**Calculated defect formation energy and gap between filled and empty levels of point defects in crystals that contain tin**

For 11 point defects in crystals that contain tin, the table reports the defect formation energy and gap between filled and empty levels as calculated with PBE in VASP.

| crystal | crystal structure | defect | defect formation energy (eV) | gap between filled and empty levels (eV) |
|---|---|---|---|---|
| GeSnO4 | P2_1/c | Ge vacancy, cell of 35 atoms | 11.1 | 0.00 |
| Sr2TiSnO6 | I4/m | O vacancy (4-fold site), cell of 29 atoms | 3.7 | 1.64 |
| Si3Ge4Sn | Amm2 | Si interstitial, cell of 33 atoms | 3.0 | 0.00 |
| SnPbTeS | R3m | Te vacancy, cell of 27 atoms | 2.0 | 0.00 |
| Ge3Sn | P3m1 | Ge vacancy (site 5 of 6), cell of 31 atoms | 1.9 | 0.00 |
| Ge7Sn | Pmm2 | Sn-on-Ge antisite (site 3 of 7), cell of 32 atoms | 0.3 | 0.00 |
| Si6GeSn | P-42m | Si-on-Ge antisite, cell of 32 atoms | 0.0 | 0.17 |
| Si8Ge3Sn | P3m1 | Ge-on-Si antisite (site 3 of 8), cell of 36 atoms | 0.0 | 0.16 |
| Si9Sn | R3m | Sn-on-Si antisite (site 6 of 9), cell of 30 atoms | -0.3 | 0.00 |
| SnO2 | P4_2/mnm | Li interstitial, cell of 25 atoms | -1.1 | 0.00 |
| Cs2SnI6 | Fm-3m | Cs interstitial, cell of 37 atoms | -1.8 | 0.00 |

Knowing the defect formation energy of a crystal here says little about its gap between filled and empty levels. Each defect is neutral, and its energy counts atoms as exchanged with the pure elements.